# The Young's modulus, Debye temperature and minimum optical phonon frequency of crystals that contain selenium

In this example, GPAW and LDA were used to calculate the Young's modulus, Debye temperature and minimum optical phonon frequency for 16 crystals that contain selenium, and the results are collected in the table below.

```
crystal   structure  Young's modulus (GPa)  elastic Debye temperature (K)  min. optical phonon at Γ (cm⁻¹)
TiSiSe       P4/nmm                    237                            555                           143.56
Mg3ZnSe4     P4/mmm                    117                            383                           -31.77
NaLiSe       P4/nmm                     55                            328                           101.98
GeSe            R3m                     96                            306                            72.99
NaCuSe       P4/nmm                     63                            276                            50.58
MgZn2Se3       Imm2                     64                            265                            66.73
Cu3PSe4       P-43m                     68                            260                            61.62
BPSe4           I-4                     53                            255                            72.48
Pb2SeS       P4/mmm                     84                            225                            21.44
ZnHgSe2        P3m1                     54                            193                            30.98
MgHgSe2       P-4m2                     41                            177                            37.01
Cd2TeSe        P3m1                     42                            173                            28.86
HgCdSe2       P-4m2                     43                            165                            28.47
NaAuSe     P6_3/mmc                     35                            155                            18.03
Hg2SeS        P-4m2                     41                            153                            21.74
Na3BiSe4      I-43m                     15                            122                            30.80
```

Next, compare Debye temperature and Young's modulus. In this table, a higher Debye temperature usually goes along with a higher Young's modulus. Exceptions do occur, such as NaLiSe compared with Pb2SeS. With 328 K against 225 K, NaLiSe has the higher Debye temperature, but its Young's modulus (55 GPa) is lower than that of Pb2SeS (84 GPa). Looking down the column, TiSiSe has the highest Young's modulus in the table (237 GPa), while Na3BiSe4 has the lowest (15 GPa). Here is a simple rule for reading the table: a negative phonon frequency is really an imaginary one. If such a value appears, the structure is not stable in this form.